Overview of band gaps in crystals of space group R3m that contain phosphorus

The values below are band gaps of 10 crystals of space group R3m that contain phosphorus, computed with LDA as implemented in CP2K. These calculations start from structures relaxed with another method, PBE. The mean atomic mass is not a calculated result but follows from the formula.

```
crystal	band gap (eV)	mean atomic mass (u)
In5Sb2As2P	0.00	99.8
Ga2In2As3P	0.00	78.1
Ga2SbP	0.00	73.0
Ga5As3P2	0.33	63.5
Y2Ni3PCl	0.00	60.0
Ga5In2P7	0.54	56.8
Al2SbP	0.20	51.7
InBP2	0.00	46.9
Al7As5P2	1.44	44.7
Ga3PO7	2.86	32.0
```

Crystals with a higher mean atomic mass mostly have a smaller band gap, though not without exception. Ga5As3P2 has a higher mean atomic mass than InBP2 (63.5 u against 46.9 u), yet its band gap is larger: 0.33 eV against 0.00 eV. Band gaps from LDA are usually lower than the measured ones.